**Crystals of space group P4/mmm and their calculated formation energy and band gap on the k-point mesh**

Table 1 gives calculated values of formation energy and band gap on the k-point mesh for 8 crystals of space group P4/mmm. The calculations used PBE+U and were run in VASP. Zero stands for any gap under 0.1 eV.

```
crystal      formation energy (eV/atom)  gap on the k-point mesh (eV)
Rb3MnCu2F9                        -2.58                           0.0
Eu3Al8GaRu3                       -0.35                           0.0
BaSmNi2O5                         -2.30                           0.0
RbLaV2O7                          -2.76                           0.7
Ca2CrMoO6                         -2.66                           1.0
Sr2SmFe3O8                        -2.57                           1.4
Rb3MnFe2F9                        -2.87                           3.2
Cs2CaMnF6                         -3.38                           4.8
```

The data show a tendency for the formation energy and the band gap on the k-point mesh to move in opposite directions. A crystal with a higher formation energy mostly has a smaller band gap on the k-point mesh. One exception concerns Sr2SmFe3O8 and RbLaV2O7. Of the two, Sr2SmFe3O8 has the higher formation energy, at -2.57 eV/atom compared with -2.76 eV/atom. Its band gap on the k-point mesh of 1.4 eV is nevertheless larger than the 0.7 eV found for RbLaV2O7. Eu3Al8GaRu3 shows the highest formation energy in the table, with -0.35 eV/atom. Cs2CaMnF6 lies at the other end, with -3.38 eV/atom. Averaged over the 3 crystals that contain fluorine, the formation energy is -2.94 eV/atom. For the rest of the table the mean is -2.13 eV/atom.